**Calculated lattice parameter a, Poisson's ratio, transverse speed of sound and shear modulus of crystals of space group Cmmm that contain carbon**

We begin with a table of 8 crystals of space group Cmmm that contain carbon and their lattice parameter a, Poisson's ratio, transverse speed of sound and shear modulus. The values come from calculations with PBEsol, carried out in the unnamed plane-wave code.

| crystal | a (Å) | Poisson's ratio | transverse speed of sound (km/s) | shear modulus (GPa) |
|---|---|---|---|---|
| W4C3 | 6.04 | 0.2661 | 3.6 | 210 |
| Mo4C3 | 6.02 | 0.2588 | 4.6 | 195 |
| HfTiC | 7.00 | 0.2572 | 3.5 | 110 |
| V4C3O | 5.84 | 0.2416 | 5.6 | 187 |
| Ta3NbC4 | 6.29 | 0.2279 | 4.2 | 225 |
| V4C3 | 5.72 | 0.2275 | 5.4 | 174 |
| Ta3VC4 | 6.17 | 0.2213 | 4.2 | 228 |
| Zr4C3O | 6.59 | 0.2154 | 4.9 | 163 |

Of all the crystals listed, HfTiC has the largest lattice parameter a, at 7.00 Å. The smallest lattice parameter a belongs to V4C3, at 5.72 Å. Crystals with a larger lattice parameter a tend to have a lower transverse speed of sound. The tendency is not without exceptions. Compare Zr4C3O with W4C3: the lattice parameter a of Zr4C3O, 6.59 Å, is larger than the 6.04 Å of W4C3, and yet the transverse speed of sound of Zr4C3O, 4.9 km/s, is higher than that of W4C3, 3.6 km/s.